**Calculated values: band gap, elastic constant C33 and estimated Vickers hardness of crystals of space group I-4m2 that contain phosphorus**

Here are band gap, elastic constant C33 and estimated Vickers hardness of 8 crystals of space group I-4m2 that contain phosphorus. Every number comes from a PBEsol calculation in GPAW. Band gaps from PBEsol are usually smaller than measured ones.

| crystal | band gap (eV) | C33 (GPa) | estimated Vickers hardness (GPa) |
|---|---|---|---|
| Al2InAsP2 | 1.413 | 108.7 | 5.8 |
| Al3AsP2 | 1.356 | 120.3 | 6.5 |
| Al3As2P | 1.331 | 113.7 | 6.2 |
| AlIn2P3 | 1.276 | 103.3 | 5.5 |
| Al2InSbP2 | 0.906 | 98.8 | 5.3 |
| AlIn2AsP2 | 0.874 | 96.3 | 5.1 |
| Al2InP2N | 0.327 | 106.0 | 6.7 |
| In3SbP2 | 0.000 | 80.5 | 4.1 |

Of all entries, Al2InAsP2 has the largest band gap, at 1.413 eV. In3SbP2 has the smallest, at 0.000 eV. Elastic constant C33 tends to follow band gap: the entries with a larger band gap mostly show a higher elastic constant C33. Al2InSbP2 goes against this: its band gap is larger than that of Al2InP2N (0.906 eV against 0.327 eV), yet its elastic constant C33 is lower (98.8 GPa against 106.0 GPa). The 4 crystals that contain arsenic have a mean band gap of 1.244 eV, the rest a mean of 0.627 eV.